**Table of substitution energy and maximum gap near the Fermi level for point defects in crystals that contain silicon**

The table lists the substitution energy and maximum gap near the Fermi level of 14 point defects in crystals that contain silicon. All values were calculated with PBEsol in the unnamed code.

```
crystal     crystal structure                                                              defect  substitution energy (eV)  max. gap near the Fermi level (eV)
ZnCu2SiSe4             Pmn2_1                                          Ga-doped, cell of 32 atoms                      1.09                               0.502
BaSi2                    Pnma                                          Zn-doped, cell of 48 atoms                      1.11                               0.577
CdSiP2                  I-42d                                          Ni-doped, cell of 32 atoms                      1.73                               0.690
Zn2Si2As3P                 C2                                          Ge-doped, cell of 32 atoms                      1.42                               0.802
Ti2Pt2SiGe              P-4m2                                          Ir-doped, cell of 24 atoms                      0.70                               0.822
ZnCu2SiS4              Pmn2_1                                          Sb-doped, cell of 32 atoms                      2.51                               0.981
TiSiC2                    R3m  Hf-doped, −1% biaxial strain in the (0001) plane, cell of 64 atoms                      0.34                               1.158
Si3Ge3N8                   Pm                                          Ce-doped, cell of 28 atoms                      2.53                               1.493
SiGe3O8                  C2/m                                          Sb-doped, cell of 48 atoms                      5.88                               1.565
MgZnSi2O6                  R3                                           V-doped, cell of 40 atoms                      1.75                               2.295
TiSi2O6                    C2                                          Ag-doped, cell of 36 atoms                     12.51                               2.538
Si3N4                  P6_3/m                                           C-doped, cell of 42 atoms                      3.74                               2.790
Si5GeN8                    Pm                                           C-doped, cell of 42 atoms                      3.64                               2.989
SiO2                 P4_12_12                                          Zn-doped, cell of 24 atoms                      9.30                               5.082
```

Where the substitution energy is higher, the maximum gap near the Fermi level is mostly larger too. Compare Ni-doped CdSiP2 with Hf-doped TiSiC2. With 1.73 eV against 0.34 eV, Ni-doped CdSiP2 has the higher substitution energy. Its maximum gap near the Fermi level, however, is smaller, at 0.690 eV against 1.158 eV.

Zn-doped BaSi2 and Ir-doped Ti2Pt2SiGe also go against the tendency. Zn-doped BaSi2 has the higher substitution energy (1.11 eV against 0.70 eV), yet its maximum gap near the Fermi level is smaller than that of Ir-doped Ti2Pt2SiGe: 0.577 eV against 0.822 eV. Taken as a group, the 4 crystals that contain oxygen have a mean maximum gap near the Fermi level of 2.870 eV. The remaining crystals have a mean of 1.280 eV.

The defects are neutral. Their energies are for atoms exchanged with the pure elements.